### Calculated electron affinity, ionisation energy and band gap for films that contain indium

The table lists the electron affinity, ionisation energy and band gap of 15 films that contain indium, calculated with PBEsol in SIESTA 5.4.2. Prior to these calculations, the structures were relaxed with PBE.

\begin{tabular}{lrrrrr}
\hline
crystal & crystal structure & film & electron affinity (eV) & ionisation energy (eV) & band gap (eV) \\
\hline
In2Ge2O7(110) & C2/m & 16.0 Å & 5.883 & 7.2 & 1.3 \\
In2Si2O7(110) & C2/m & 5.2 Å & 5.378 & 7.1 & 1.8 \\
GaInO3(0001) & R-3 & 19.1 Å & 4.759 & 6.2 & 1.4 \\
In2S3(0001) & R-3c & 6.0 Å & 4.652 & 5.9 & 1.3 \\
GaInSbP(11-20) & R3m & 6.4 Å & 4.603 & 4.8 & 0.2 \\
AgInTe2(11-20) & R3m & 7.0 Å & 4.511 & 5.0 & 0.5 \\
GaInN2(110) & I-42d & 5.1 Å & 4.503 & 5.1 & 0.6 \\
In5AsP4(100) & Imm2 & 6.4 Å & 4.427 & 5.1 & 0.7 \\
ZnAlInO4(11-20) & R3m & 4.9 Å & 4.425 & 5.7 & 1.2 \\
In2TeS(100) & Pmn2\_1 & 4.3 Å & 4.330 & 5.4 & 1.1 \\
InCu3O2(0001) & R-3m & 6.5 Å & 3.883 & 4.8 & 0.9 \\
Al2GaIn2P5(010) & Cm & 4.0 Å & 3.626 & 5.6 & 2.0 \\
Al2In3As4P(11-20) & R3m & 4.2 Å & 3.506 & 5.3 & 1.8 \\
YInN2(100) & P4/nmm & 3.4 Å & 3.135 & 4.0 & 0.8 \\
YScInN3(010) & Imm2 & 4.7 Å & 2.309 & 3.7 & 1.4 \\
\hline
\end{tabular}

Values of the ionisation energy lie between 3.7 eV, for YScInN3(010), and 7.2 eV, for In2Ge2O7(110). Crystals with a larger electron affinity tend to have a higher ionisation energy as well.

GaInSbP(11-20) departs from this trend. Its electron affinity is larger than that of Al2GaIn2P5(010) (4.603 eV against 3.626 eV), yet its ionisation energy is lower (4.8 eV against 5.6 eV). The comparison of AgInTe2(11-20) with In2TeS(100) gives another counterexample. Of the two, AgInTe2(11-20) has the larger electron affinity, 4.511 eV against 4.330 eV. Its ionisation energy, however, is lower than that of In2TeS(100), 5.0 eV against 5.4 eV. Averaged over the 3 crystals that contain nitrogen, the ionisation energy is 4.3 eV, against 5.7 eV for the other crystals.